For each of 8 films that contain arsenic, the surface energy, density of states near the Fermi level and mean nearest-neighbour distance were calculated with PBE using CP2K and are given in the table below.

<table>
<tr><th>crystal</th><th>crystal structure</th><th>film</th><th>surface energy (J/m²)</th><th>DOS within 0.2 eV of the Fermi level (states/eV per atom)</th><th>mean nearest-neighbour distance (Å)</th></tr>
<tr><td>TaNbAsP(010)</td><td>Imm2</td><td>5.1 Å</td><td>2.519</td><td>0.96</td><td>2.523</td></tr>
<tr><td>AlNiPtAs(100)</td><td>Pmn2_1</td><td>7.4 Å</td><td>1.206</td><td>0.51</td><td>2.393</td></tr>
<tr><td>NiAs2(100)</td><td>Pnnm</td><td>7.0 Å</td><td>1.193</td><td>0.51</td><td>2.317</td></tr>
<tr><td>CaNi2As2(100)</td><td>I4/mmm</td><td>6.2 Å</td><td>0.990</td><td>0.59</td><td>2.463</td></tr>
<tr><td>LaNi2As2(100)</td><td>P4/nmm</td><td>6.4 Å</td><td>0.978</td><td>0.69</td><td>2.513</td></tr>
<tr><td>BaCr2As2(101)</td><td>I4/mmm</td><td>7.8 Å</td><td>0.756</td><td>0.54</td><td>2.651</td></tr>
<tr><td>BaNi2As2(001)</td><td>C2/m</td><td>11.9 Å</td><td>0.602</td><td>0.69</td><td>2.524</td></tr>
<tr><td>GaAlAs2(110)</td><td>P4/mmm</td><td>13.4 Å</td><td>0.375</td><td>0.60</td><td>2.617</td></tr>
</table>

As a rule, the surface energy is lower for the crystals whose mean nearest-neighbour distance is larger. The tendency does not hold for TaNbAsP(010) and NiAs2(100). Although TaNbAsP(010) has the larger mean nearest-neighbour distance, 2.523 Å against 2.317 Å, its surface energy of 2.519 J/m² is higher than the 1.193 J/m² of NiAs2(100).

TaNbAsP(010) and BaNi2As2(001) have nearly the same mean nearest-neighbour distance (2.523 Å and 2.524 Å) but clearly different surface energies (2.519 J/m² and 0.602 J/m²). Of all entries, TaNbAsP(010) has the highest surface energy (2.519 J/m²). The lowest belongs to GaAlAs2(110) (0.375 J/m²).